## Computed shear modulus, elastic constant C11 and mean nearest-neighbour distance of crystals of three elements

Calculations with LDA in CP2K 2026.2 gave the shear modulus, elastic constant C11 and mean nearest-neighbour distance for 10 crystals of three elements, which are tabulated below.

<table>
<tr><th>crystal</th><th>structure</th><th>shear modulus (GPa)</th><th>C11 (GPa)</th><th>mean nearest-neighbour distance (Å)</th></tr>
<tr><td>YAgO2</td><td>P6_3/mmc</td><td>31</td><td>190.3</td><td>2.08</td></tr>
<tr><td>Cr3InN</td><td>Pm-3m</td><td>133</td><td>492.5</td><td>2.08</td></tr>
<tr><td>Sc2InN3</td><td>P-3m1</td><td>131</td><td>424.1</td><td>2.23</td></tr>
<tr><td>ZrTiS4</td><td>P-3m1</td><td>35</td><td>154.9</td><td>2.46</td></tr>
<tr><td>TiSnSe4</td><td>P3m1</td><td>19</td><td>119.1</td><td>2.61</td></tr>
<tr><td>Mo2Te3Se</td><td>P-3m1</td><td>34</td><td>149.6</td><td>2.65</td></tr>
<tr><td>BiSb3S6</td><td>R3m</td><td>31</td><td>112.8</td><td>2.71</td></tr>
<tr><td>Sc2Te2Se</td><td>R3m</td><td>21</td><td>90.9</td><td>2.74</td></tr>
<tr><td>Ge2TeS</td><td>R-3m</td><td>50</td><td>129.9</td><td>2.75</td></tr>
<tr><td>Bi2SbSe3</td><td>P3m1</td><td>27</td><td>95.1</td><td>2.89</td></tr>
</table>

Across the table, the elastic constant C11 mostly decreased where the mean nearest-neighbour distance increased. The comparison of Ge2TeS with BiSb3S6 ran counter to this: a mean nearest-neighbour distance of 2.75 Å against 2.71 Å came with an elastic constant C11 of 129.9 GPa against 112.8 GPa, so the elastic constant C11 of Ge2TeS was higher.